Table of substitution energy, density of states near the Fermi level, change in volume per atom and distance to the site's neighbours: silicon-doped crystals that contain phosphorus

Each of the 7 silicon-doped crystals that contain phosphorus below was calculated with r2SCAN in the unnamed code, and the table gives the resulting substitution energy, density of states near the Fermi level, change in volume per atom and distance to the site's neighbours.

```
crystal    crystal structure                      defect  substitution energy (eV)  DOS within 0.4 eV of the Fermi level (states/eV per atom)  change in volume (%)  mean distance to neighbours (Å)
InP                rock salt  Si-doped, cell of 32 atoms                     0.534                                                        0.4                 -1.42                             2.49
Ga3BSbP3                Pmm2  Si-doped, cell of 32 atoms                     0.578                                                        0.1                 -0.01                             2.26
TaNbAsP                 Imm2  Si-doped, cell of 36 atoms                     0.973                                                        0.2                 -0.19                             2.59
Th4AsP3                Im-3m  Si-doped, cell of 32 atoms                     1.817                                                        0.7                 -0.04                             3.07
AlP                NiAs type  Si-doped, cell of 48 atoms                     2.106                                                        0.2                  0.56                             2.57
AlGaPN                   R3m  Si-doped, cell of 28 atoms                     2.423                                                        0.1                  0.02                             1.91
AlGa4P2N3                R3m  Si-doped, cell of 30 atoms                     3.237                                                        0.1                  4.19                             2.34
```

The substitution energy ranges from 0.534 eV for Si-doped InP up to 3.237 eV for Si-doped AlGa4P2N3. On the whole, the change in volume per atom rises with the substitution energy: where the substitution energy is higher, the change in volume per atom tends to be larger too.

One case against the tendency: Si-doped TaNbAsP has a substitution energy of 0.973 eV and Si-doped Ga3BSbP3 one of 0.578 eV, but the change in volume per atom of Si-doped TaNbAsP (-0.19 %) is smaller than that of Si-doped Ga3BSbP3 (-0.01 %). Split by whether they contain aluminium, the crystals give mean substitution energies of 2.589 eV (the 3 that do) and 0.976 eV (the rest). The energies listed are for neutral defects, where atoms are exchanged with the pure elements.